Calculations were carried out with MACE 0.3.16 at the MACE-MPA-0 level for 9 crystals of space group C2/m that contain aluminium. The volume per atom and density obtained are listed below.

```
crystal,volume per atom (Å³),density (g/cm³)
LuAlS3,21.005,4.71
MgAl5,17.317,2.54
AlRuBi2O6,12.222,8.72
TiTaAl6,15.401,5.27
LuAlSe3,24.208,6.02
LuAlO3,11.425,7.27
La2AlRuO6,11.994,6.95
Al2Fe2Co,12.215,6.11
AlGa,17.267,4.65
```

- The highest density in the table is found for AlRuBi2O6 (8.72 g/cm³), and the lowest for MgAl5 (2.54 g/cm³).
- A tendency is observed for the volume per atom to be smaller where the density is higher.
- A departure from this tendency is seen for LuAlSe3 and AlGa. Although the density of LuAlSe3 (6.02 g/cm³) is higher than that of AlGa (4.65 g/cm³), its volume per atom is larger, at 24.208 Å³ against 17.267 Å³.
- That LuAlSe3 is denser than AlGa while occupying more volume per atom is accounted for by the mean atomic mass alone. It is 88 u for LuAlSe3 and 48 u for AlGa, and density is this mass divided by the volume per atom.
- The series LuAlO3 7.27 g/cm³, LuAlS3 4.71 g/cm³, LuAlSe3 6.02 g/cm³, where one element is successively replaced by the one below it in the same group, shows no steady trend in the density.
- Although LuAlSe3 and Al2Fe2Co have almost equal densities (6.02 g/cm³ and 6.11 g/cm³), a clear difference in the volume per atom is found, with 24.208 Å³ against 12.215 Å³.